## Crystals of four elements compared by effective hole mass and minimum direct gap

This table covers 16 crystals of four elements. Its columns give the effective hole mass and minimum direct gap, computed with PBEsol using FLEUR MaX-R8.1. One point on the geometry. The structures come from an earlier relaxation with PBE.

| crystal | hole mass (mₑ) | minimum direct gap (eV) |
|---|---|---|
| TaNbAg2O6 (R-3) | 1.831 | 1.582 |
| Li2TaNbO6 (R-3) | 1.800 | 2.910 |
| NaLi6BiO6 (R-3m) | 1.655 | 1.364 |
| RbSrIBr2 (P4/mmm) | 1.559 | 3.764 |
| Ba2TiPbO6 (P4/mmm) | 1.282 | 0.972 |
| LaScAl2O6 (R32) | 0.986 | 3.801 |
| Cs2YAgCl6 (Fm-3m) | 0.914 | 3.991 |
| Ti2SnPbO6 (P4/mmm) | 0.403 | 1.289 |
| Sc6AlInN8 (Pmmm) | 0.359 | 0.463 |
| MgPbSeS (R3m) | 0.285 | 1.045 |
| YScAl2N4 (Cmmm) | 0.269 | 0.742 |
| AlGaInP3 (Imm2) | 0.217 | 1.274 |
| Tl2SnPbI6 (P4/m) | 0.172 | 1.034 |
| Cs2SnPbI6 (P4/m) | 0.153 | 0.987 |
| NaBiSeS (I4_1md) | 0.153 | 0.833 |
| Pb4Te2SeS (Pmm2) | 0.123 | 0.403 |

Now compare the effective hole mass with the minimum direct gap. Crystals whose effective hole mass is larger mostly have a larger minimum direct gap too. This is a tendency, not a strict rule. Compare TaNbAg2O6 with Cs2YAgCl6. The effective hole mass is 1.831 mₑ for TaNbAg2O6 and 0.914 mₑ for Cs2YAgCl6. The minimum direct gap is 1.582 eV for TaNbAg2O6 and 3.991 eV for Cs2YAgCl6. So here the trend breaks, since the minimum direct gap of TaNbAg2O6 is smaller. Likewise for Ba2TiPbO6 compared with AlGaInP3. The larger effective hole mass belongs to Ba2TiPbO6, with 1.282 mₑ against 0.217 mₑ. Its minimum direct gap should then follow the tendency. Instead it is smaller, with 0.972 eV against 1.274 eV for AlGaInP3.